This table gives calculated values, not measured ones: the maximum zone-centre phonon frequency without LO shift and elastic constant C44 of 16 crystals of space group P-3m1, obtained with PET-OMat-S in UPET. The mean atomic mass in the table follows from the formula and is not a calculated result.

```
crystal     mean atomic mass (u)  max. phonon at Γ, no LO shift (cm⁻¹)  C44 (GPa)
Na4PdPtC4                  44.15                                  1834          9
K4PdPtC4                   50.59                                  1814          5
Hf4Mo2BN                  116.33                                   575         23
ZrTi2WN4                   53.35                                   569        158
Zr2BC                      51.32                                   525        158
Ti3Fe6Sn2C                 60.68                                   410         61
BaEuSi4                    66.94                                   403         47
TiAl2Co3                   46.44                                   341         63
BaCa2S3                    52.28                                   290         38
TlIr2Ge2                  146.82                                   270         32
Ta2NbCo9                   82.10                                   258        102
CoRh                       80.92                                   257         97
Fe3Co2Ni                   57.35                                   253         37
MnCo2RuSn2                 85.22                                   221         57
PdPtTe4                   135.32                                   183         23
Bi2SbTe3                  153.75                                   113         35
```

Bi2SbTe3 marks the lower end of the maximum zone-centre phonon frequency without LO shift values with 113 cm⁻¹, and Na4PdPtC4 the upper end with 1834 cm⁻¹. The table shows a tendency for the maximum zone-centre phonon frequency without LO shift to decrease as the mean atomic mass increases. Hf4Mo2BN departs from this tendency: its mean atomic mass is higher than that of BaCa2S3 (116.33 u against 52.28 u), yet its maximum zone-centre phonon frequency without LO shift is higher (575 cm⁻¹ against 290 cm⁻¹). Averaged over the 3 crystals that contain palladium, the maximum zone-centre phonon frequency without LO shift is 1277 cm⁻¹, compared with 345 cm⁻¹ for the rest. Whether each of these crystals can actually be made lies outside what such calculations show, and some exist only on paper.